We calculated the density of states near the Fermi level and volume per atom of 17 crystals that contain aluminium with r2SCAN, using VASP. The values are collected below.

| crystal | DOS within 0.2 eV of the Fermi level (states/eV per atom) | volume per atom (Å³) |
|---|---|---|
| Ba3Al2Pb2 (Immm) | 0.328 | 36.912 |
| Rb2AlTlCl6 (P4/mmm) | 0.071 | 31.787 |
| LaAlGe (P4/nmm) | 0.591 | 22.985 |
| Mg2AlPd (F-43m) | 0.238 | 16.433 |
| TiAl2Ag (P-6m2) | 0.445 | 16.294 |
| TiAlIr4 (F-43m) | 0.767 | 15.820 |
| MgAl2GeC (P3m1) | 0.121 | 15.314 |
| NbAl5Pt2 (I4/mmm) | 0.387 | 15.280 |
| Al6CoPt (P-6m2) | 0.322 | 14.749 |
| Al3GaPd4 (R3) | 0.234 | 14.469 |
| AlOs3 (Fm-3m) | 0.978 | 14.111 |
| TaAlCoCu (Pmm2) | 0.582 | 13.552 |
| AlCu2Pt (Heusler) | 0.303 | 13.090 |
| Al4Ni3Ag (P4/mmm) | 0.315 | 12.795 |
| AlCo2Ru (Heusler) | 0.294 | 12.352 |
| LaTiAl2O6 (P-3m1) | 0.333 | 11.580 |
| BaNbAl2O6 (I-42m) | 0.455 | 10.569 |

- Knowing the density of states near the Fermi level of a crystal in this table says little about its volume per atom.
- The density of states near the Fermi level is highest for AlOs3 and lowest for Rb2AlTlCl6, with values of 0.978 states/eV per atom and 0.071 states/eV per atom.
- Ba3Al2Pb2 and LaTiAl2O6 have nearly the same density of states near the Fermi level (0.328 states/eV per atom and 0.333 states/eV per atom) but clearly different volumes per atom (36.912 Å³ and 11.580 Å³).